We calculated the mean nearest-neighbour distance, bulk modulus and formation energy of 9 crystals of four elements using PBEsol as implemented in the unnamed code. The table below collects the values.

```
crystal,mean nearest-neighbour distance (Å),bulk modulus (GPa),formation energy (eV/atom)
AlAgHg2Te4 (I-42m),2.70,46,-0.22
Sc3Al3Ga2Ru (P-62m),2.64,106,-0.68
Ca6GeSnO2 (P4/mmm),2.55,62,-1.66
Zn4Hg2Te3Se3 (P3m1),2.54,51,-0.38
MgGa2Te2Se2 (C2),2.51,33,-0.59
Mg2InAgS4 (I-42m),2.46,60,-0.93
MgGaInS4 (R3m),2.43,72,-0.79
Li6BrClO2 (P4/mmm),2.09,54,-1.82
TiZn2PbO6 (R3),1.96,169,-1.75
```

Broadly, the crystals with the higher formation energies were also those with the larger mean nearest-neighbour distances. The tendency did not hold for Zn4Hg2Te3Se3 and Sc3Al3Ga2Ru. Although Zn4Hg2Te3Se3 had the higher formation energy, -0.38 eV/atom against -0.68 eV/atom, its mean nearest-neighbour distance was smaller (2.54 Å against 2.64 Å).